# Crystals that contain carbon and their minimum direct gaps

Below you'll find minimum direct gaps for 7 crystals that contain carbon. These are calculated values. I used VASP with mBJ. I didn't relax the structures with the method used here. They had been relaxed with r2SCAN beforehand. The mean atomic mass follows from the formula alone. The calculations don't give it.

| crystal | minimum direct gap (eV) | mean atomic mass (u) |
|---|---|---|
| ZrSi4C5 (R3m) | 1.155 | 26.36 |
| Si7PbC8 (F-43m) | 2.154 | 31.24 |
| Si7SnC8 (Cm) | 2.428 | 25.71 |
| Si5SnC6 (P3m1) | 2.941 | 27.60 |
| TiC3O8 (C2) | 3.574 | 17.66 |
| K2CaC2O6 (R-3m) | 6.823 | 21.66 |
| Na2CO3 (C2/m) | 7.641 | 17.66 |

Minimum direct gap and mean atomic mass tend to go opposite ways. Where the minimum direct gap is larger, the mean atomic mass is usually lower. ZrSi4C5 and Si7PbC8 are a counterexample. With 2.154 eV against 1.155 eV, Si7PbC8 has the larger minimum direct gap. But its mean atomic mass is higher: 31.24 u, against 26.36 u for ZrSi4C5. Of these crystals, 3 contain oxygen. Their mean minimum direct gap is 6.013 eV, against 2.169 eV for the rest.